Calculated maximum gap near the Fermi level and defect formation energy for 9 point defects in crystals that contain gallium. Method: PBE. Code: Quantum ESPRESSO.

```
crystal    crystal structure                                               defect  max. gap near the Fermi level (eV)  defect formation energy (eV)
AlGa4InN6               P3m1    In-on-Ga antisite (site 3 of 4), cell of 36 atoms                               0.957                         1.369
Ga5InN6                   Pm    In-on-Ga antisite (site 3 of 5), cell of 24 atoms                               0.890                         1.450
AlGaS3                  C2/m  S vacancy (next to 3 Al and 1 Ga), cell of 29 atoms                               1.273                         2.376
AlGa4P5                 Imm2    Al-on-P antisite (next to 4 Ga), cell of 30 atoms                               0.887                         3.046
GaAlP2                   R3m                   P-on-Al antisite, cell of 28 atoms                               1.012                         3.079
Al4GaAs5                 R3m                    Al interstitial, cell of 31 atoms                               0.315                         3.314
ScGa3O6                P-3m1           O vacancy (next to 4 Ga), cell of 29 atoms                               1.438                         4.218
AlGa2InO6                 Cm  O vacancy (next to 2 Al and 1 Ga), cell of 29 atoms                               1.124                         4.451
AlGaInN3                Pmm2           In vacancy (site 2 of 2), cell of 23 atoms                               0.291                         5.302
```

For defect formation energy, the In vacancy in AlGaInN3 is at the top with 5.302 eV and the In-on-Ga antisite in AlGa4InN6 at the bottom with 1.369 eV. Sorting by defect formation energy says little about maximum gap near the Fermi level here. Defect energies are for atoms exchanged with the pure elements. The defects carry no charge.